### Crystals that contain oxygen: band gaps

Below you'll find 12 crystals that contain oxygen with their band gaps. These are calculated values. The method was revPBE, run in FLEUR. The geometries come from an earlier relaxation with PBEsol. That is not the method behind the values here. The mean atomic mass column comes straight from the formula, not from any calculation.

| crystal | structure | mean atomic mass (u) | band gap (eV) |
|---|---|---|---|
| TiAlBi2O6 | P4/mmm | 59 | 0.0 |
| Sr2MgMoO6 | I4/m | 39 | 2.3 |
| SiGeO4 | P2_1/c | 27 | 3.1 |
| HfSiO4 | P2_1/c | 45 | 3.3 |
| Sr2TiSnO6 | P4/mbm | 44 | 2.1 |
| NaVO2 | C2/m | 26 | 0.0 |
| HfO2 | P4_2/nmc | 70 | 4.8 |
| Ce2SbO2 | I4/mmm | 87 | 0.0 |
| Sr2NbRuO6 | I4/m | 47 | 0.0 |
| PbSb2O6 | P-31m | 61 | 2.1 |
| Hf2GeSnO8 | Immm | 56 | 2.2 |
| CaSb2O6 | P-31m | 42 | 3.0 |

There is no clear link between mean atomic mass and band gap among these crystals. 3 crystals in the table contain hafnium. Their mean band gap is 3.4 eV, against 1.4 eV for the others.

Whether every crystal here can be made is a separate question. These calculations do not answer it, and some of the crystals exist only on paper.